# Computed distance to the site's neighbours and substitution energy of aluminium-doped crystals

The values below were calculated, not measured. They cover distance to the site's neighbours and substitution energy for 7 aluminium-doped crystals and were obtained with LDA in GPAW.

```
crystal    crystal structure                             defect  mean distance to neighbours (Å)  substitution energy (eV)
YTi2Ga4               I4/mmm         Al-doped, cell of 28 atoms                           2.7476                       0.3
LiMg2Ga              Heusler         Al-doped, cell of 32 atoms                           2.8414                       0.9
WSi2                  I4/mmm         Al-doped, cell of 27 atoms                           2.6213                       0.2
Y2Ti2SiGe               P4mm         Al-doped, cell of 24 atoms                           2.8733                       1.8
GeSe                       –  Al-doped, sheet, cell of 32 atoms                           2.4443                      -0.5
Si7Ge                    R3m         Al-doped, cell of 32 atoms                           2.4017                       0.8
Ge3C                     R3m         Al-doped, cell of 28 atoms                           2.1374                      -1.7
```

A tendency showed between substitution energy and distance to the site's neighbours: the two mostly rose together. The comparison of Al-doped Si7Ge with Al-doped WSi2 ran the other way. With 0.8 eV against 0.2 eV, Al-doped Si7Ge had the higher substitution energy, yet its distance to the site's neighbours of 2.4017 Å was smaller than the 2.6213 Å of Al-doped WSi2. In distance to the site's neighbours, the table spanned 2.1374 Å (Al-doped Ge3C) to 2.8733 Å (Al-doped Y2Ti2SiGe). Only neutral defects were considered. Their energies assume exchange of atoms with the pure elements.